The table below lists the mean nearest-neighbour distance and transverse speed of sound of 16 crystals that contain oxygen, as I calculated them with MACE-MPA-0 in MACE 0.3.16. The column with the mean atomic mass is taken from the formula, not from the calculations.

| crystal | mean atomic mass (u) | mean nearest-neighbour distance (Å) | transverse speed of sound (km/s) |
|---|---|---|---|
| MnCd3O4 (Pm-3m) | 57.02 | 2.3607 | 2.535 |
| MnCd3O4 (P4/mmm) | 57.02 | 2.3607 | 2.535 |
| Ba3Zr2SnO9 (P4/mmm) | 57.14 | 2.2826 | 3.650 |
| BaCaSn2O6 (P4/mmm) | 51.08 | 2.2187 | 3.642 |
| CdNiO2 (R-3m) | 50.78 | 2.2063 | 3.312 |
| KNbO3 (cubic perovskite) | 36.00 | 2.1965 | 4.757 |
| BaCdSn2O6 (R3) | 58.32 | 2.1640 | 2.387 |
| BaCuO2 (Pmma) | 58.22 | 2.1459 | 2.304 |
| Na4TiSnO6 (C2) | 29.54 | 2.1301 | 3.602 |
| Sr2VAsO6 (P4/mmm) | 39.71 | 2.1186 | 3.766 |
| ScZnInO4 (R3m) | 41.31 | 2.0571 | 3.092 |
| AlGa2Au3O6 (C2/m) | 71.11 | 2.0062 | 2.358 |
| YGaO3 (P6_3/mmc) | 41.33 | 2.0049 | 3.578 |
| LuScTa2O8 (P2) | 59.15 | 1.9738 | 2.834 |
| IrRu3O8 (P2/m) | 51.95 | 1.9738 | 3.139 |
| YAlSi2O7 (C2) | 25.82 | 1.7131 | 4.368 |

No crystal here has a transverse speed of sound above that of KNbO3 (4.757 km/s) or below that of BaCuO2 (2.304 km/s). Crystals with a higher transverse speed of sound mostly have a lower mean atomic mass. The tendency does not hold for Ba3Zr2SnO9 and ScZnInO4. The transverse speed of sound of Ba3Zr2SnO9 is higher (3.650 km/s against 3.092 km/s), but its mean atomic mass (57.14 u) is higher than that of ScZnInO4 (41.31 u).